Point defects in crystals that contain iron compared by density of states near the Fermi level and maximum atomic spin moment

For 13 point defects in crystals that contain iron, the density of states near the Fermi level and maximum atomic spin moment were calculated with SCAN, using VASP 6.6.1, and the results are collected in the following table. These calculations start from structures that had already been relaxed with PBEsol.

| crystal | crystal structure | defect | DOS within 0.4 eV of the Fermi level (states/eV per atom) | max. spin moment of an atom (μB) |
|---|---|---|---|---|
| Fe3Co2Ni3 | P-4m2 | 16.7% Zn | 0.6 | 2.902 |
| SrLiFeO3 | P2/m | 16.7% F | 0.2 | 2.301 |
| CrFeRh2 | I4/mmm | 12.5% Ir | 1.1 | 2.840 |
| InFe3C | Pm-3m | 25% Al | 0.7 | 2.063 |
| Fe5Co2Ni3 | P2/m | 20% Pt | 0.7 | 2.971 |
| Sr2FeClO3 | P4/nmm | 16.7% N | 0.1 | 3.953 |
| Fe2N | P-31m | 5.56% Al | 0.8 | 2.252 |
| LiFeAs | P4/nmm | Li vacancy, cell of 23 atoms | 0.6 | 2.017 |
| Mn3Fe4 | R-3m | 25% Co | 0.9 | 2.397 |
| FeNi3 | Cu3Au type | 12.5% Zn | 0.6 | 3.146 |
| FeCo2Ge | Heusler | Co-on-Ge antisite, cell of 32 atoms | 0.3 | 3.051 |
| Al2FeIr | Heusler | 25% Zn | 0.4 | 1.516 |
| Fe3Pd3Pt2 | P-4m2 | 12.5% Zn | 0.7 | 3.282 |

Within this set of crystals, the maximum atomic spin moment does not appear to depend on the density of states near the Fermi level in any systematic way. Sr2FeClO3 with 16.7% N stands at the upper end of the range, with a maximum atomic spin moment of 3.953 μB, and Al2FeIr with 25% Zn at the lower end, with 1.516 μB.